**Crystals that contain oxygen: maximum atomic spin moment, density of states near the Fermi level and degree of spin polarisation near the Fermi level**

For 17 crystals that contain oxygen, we calculated maximum atomic spin moment, density of states near the Fermi level and degree of spin polarisation near the Fermi level with LAK, using VASP. The results are given in the following table. These calculations start from structures that had previously been relaxed with PBEsol. The mean atomic mass requires no calculation of the crystal. It is obtained from the formula alone.

```
crystal,structure,max. spin moment of an atom (μB),DOS within 0.2 eV of the Fermi level (states/eV per atom),degree of spin polarisation (%),mean atomic mass (u)
VMnO4,Cmmm,3.1,0.2,100.0,28.3
VMnB2O6,R-3,4.2,0.3,100.0,22.3
LaTiO3,P3m1,0.9,0.4,100.0,47.0
MnO,rock salt,4.5,0.1,33.5,35.5
MgFeO2,P4/mmm,3.3,0.2,56.4,28.0
FePbO2,P4/mmm,3.5,0.2,57.6,73.8
Ba2CoWO6,Fm-3m,2.7,0.5,100.0,61.3
SrCoO3,cubic perovskite,2.5,0.5,59.7,38.9
Sr2MnCoO6,P4/mmm,2.8,0.4,57.6,38.5
CaCrMoO6,P312,2.1,0.4,100.0,31.6
TiNbO4,P4/mmm,0.6,0.6,100.0,34.1
NbFePb2O6,P4/mmm,4.2,0.1,23.9,65.9
MnCoAg2O4,I-4m2,3.9,0.4,45.5,49.2
VO2,rutile,1.1,0.4,100.0,27.6
TiVO4,I-4m2,1.0,0.5,100.0,27.1
Ba2VSbO6,Fm-3m,1.9,0.5,100.0,54.3
LuScMn2O6,P-3m1,3.7,0.1,100.0,42.6
```

- Among these crystals, MnO has the largest maximum atomic spin moment (4.5 μB), while TiNbO4 has the smallest (0.6 μB).
- There is a general tendency for the density of states near the Fermi level to be lower in crystals whose maximum atomic spin moment is larger.
- Not every pair follows the rule. For Ba2CoWO6 the maximum atomic spin moment is 2.7 μB and for LaTiO3 it is 0.9 μB, yet the density of states near the Fermi level of Ba2CoWO6 (0.5 states/eV per atom) is higher than that of LaTiO3 (0.4 states/eV per atom).
- If the table is split into the 3 crystals that contain titanium and the remainder, the mean maximum atomic spin moment is 0.8 μB in the first group and 3.1 μB in the second.